This table covers 18 crystals of space group P-43m. Its columns hold the elastic constant C11 and Debye temperature, which we obtain from PET-MAD-S 1.6 calculations in UPET 0.3.1.

```
crystal      C11 (GPa)  elastic Debye temperature (K)
Zn3As2P4           104                         272.79
Cs4SeS4             28                         143.64
B4SbAs3            233                         593.27
Si3SnC4            333                         856.32
Mg4HfN4            245                         590.36
Si7Ge              138                         537.10
Al4P3N             159                         629.00
Ti4PdPt3Sn4        197                         298.51
Zr4PdPt3Ge4        189                         284.74
InB3As4            169                         444.40
Si4Ge3C            165                         513.68
SiGe7              104                         330.89
In4Sb3As            63                         197.64
GaIn3Sb4            63                         202.74
Hf4PdPt3Ge4        199                         266.03
In4SbAs3            71                         215.58
Y4P2S3              92                         214.69
Ti4PdPt3Ge4        203                         331.86
```

Of all entries, Si3SnC4 shows the highest Debye temperature (856.32 K), while Cs4SeS4 shows the lowest Debye temperature (143.64 K). The Debye temperature and the elastic constant C11 mostly go up together in this table. The tendency fails for Si7Ge against Hf4PdPt3Ge4: the Debye temperature of Si7Ge is higher (537.10 K versus 266.03 K), and still its elastic constant C11 is lower (138 GPa versus 199 GPa).